## Calculated work function and density of states near the Fermi level of films with (100) faces

Calculations with revPBE in SIESTA gave the work function and density of states near the Fermi level shown below for 11 films with (100) faces. Structural relaxation was done separately, with PBE, prior to these calculations.

```
crystal,crystal structure,film,work function (eV),DOS within 0.2 eV of the Fermi level (states/eV per atom)
La2Sb(100),I4/mmm,7.0 Å,1.943,1.5
ZrTiN2(100),Pmmn,6.2 Å,2.600,0.5
TiNbO4(100),I-4m2,3.9 Å,3.609,0.4
TiCo2MoSi2(100),Pmn2_1,5.4 Å,4.188,1.1
Pd2SiGe(100),Pmn2_1,7.0 Å,4.277,0.3
Ni2SiGe(100),P2_1,14.0 Å,4.339,0.4
NiIrGe2(100),Pmn2_1,3.6 Å,4.467,0.7
NiSi(100),Pnma,5.2 Å,4.696,0.7
Fe7Os2C3(100),–,"8 Å, Os at the surface",4.726,0.9
CuSe2(100),Pnnm,10.1 Å,4.763,0.6
WO2(100),rutile,7.5 Å,5.767,0.4
```

Of all entries, La2Sb(100) has the highest density of states near the Fermi level (1.5 states/eV per atom). The lowest belongs to Pd2SiGe(100) (0.3 states/eV per atom). No clear relation between the work function and the density of states near the Fermi level is apparent in these data.